We computed volume per atom, formation energy and density of states near the Fermi level with PBEsol in VASP for 10 crystals that contain silicon, and the table gives the results.

| crystal | structure | volume per atom (Å³) | formation energy (eV/atom) | DOS within 0.2 eV of the Fermi level (states/eV per atom) |
|---|---|---|---|---|
| Ti3Ta2WSi2 | Pm | 15.63 | −0.2280 | 1.22 |
| NiRu2SiGe2 | P3m1 | 12.94 | −0.2448 | 0.96 |
| ZrVIrSi2 | I-4m2 | 15.48 | −0.7262 | 0.66 |
| NiPd2Mo2Si4 | P3m1 | 15.33 | −0.0867 | 0.49 |
| NiSi | P6_3/mmc | 14.96 | −0.0432 | 0.48 |
| CaSi2 | fluorite | 22.98 | 0.4479 | 0.44 |
| Ni3WSi3Ge | Pm | 12.88 | −0.3204 | 0.41 |
| Ta2Nb2Si3Ge | Pm | 15.87 | −0.3532 | 0.40 |
| Hf2SiSn | P2_1/m | 19.28 | −0.5950 | 0.39 |
| NiIrSiGe | Pmc2_1 | 13.70 | −0.4722 | 0.34 |

At one end of the volume per atom range we find CaSi2 with 22.98 Å³, and at the other end Ni3WSi3Ge with 12.88 Å³. The density of states near the Fermi level and the volume per atom appear to vary independently across this table. The 5 crystals that contain nickel have a mean volume per atom of 13.96 Å³, and the others one of 17.85 Å³.